For 13 crystals of space group P3m1 that contain tellurium, the table gives the lattice parameters a as calculated with rVV10 in VASP. Unlike the other columns, the mean atomic mass is taken from the formula, not from the calculations.

```
crystal       mean atomic mass (u)  a (Å)
Ti3ReTeS7                       57   3.38
ReWTe2S2                       115   3.38
WMo2Te2Se2S2                    95   3.38
V3WTe4S4                        81   3.38
Re2TeSeS2                      107   3.40
NbMoTeSe3                       92   3.49
WSnTe2Se2                      119   3.60
ZrWTe2Se2                      115   3.65
AlGe2SbTe5                     104   4.26
GaGe2SbTe5                     108   4.28
InGe2SbTe5                     113   4.35
In2GeSb2Te7                    120   4.38
In3GeBiTe7                     127   4.40
```

For AlGe2SbTe5 4.26 Å, GaGe2SbTe5 4.28 Å, InGe2SbTe5 4.35 Å, the lattice parameter a increases each time the changing element is replaced by the one below it in the group. A higher mean atomic mass is, for the most part, accompanied by a larger lattice parameter a. ReWTe2S2 and AlGe2SbTe5 go against this tendency: ReWTe2S2 has the higher mean atomic mass of the two (115 u against 104 u), yet its lattice parameter a, 3.38 Å, is smaller than that of AlGe2SbTe5, 4.26 Å. The comparison of WSnTe2Se2 with GaGe2SbTe5 gives one more exception. The mean atomic mass is higher for WSnTe2Se2 (119 u) than for GaGe2SbTe5 (108 u), whereas WSnTe2Se2's lattice parameter a of 3.60 Å is smaller than the 4.28 Å found for GaGe2SbTe5. A nearly equal mean atomic mass, 119 u for WSnTe2Se2 and 120 u for In2GeSb2Te7, does not mean a similar lattice parameter a. The values are 3.60 Å and 4.38 Å. A mean lattice parameter a of 4.33 Å is found for the 5 crystals that contain germanium, compared with 3.46 Å for the rest.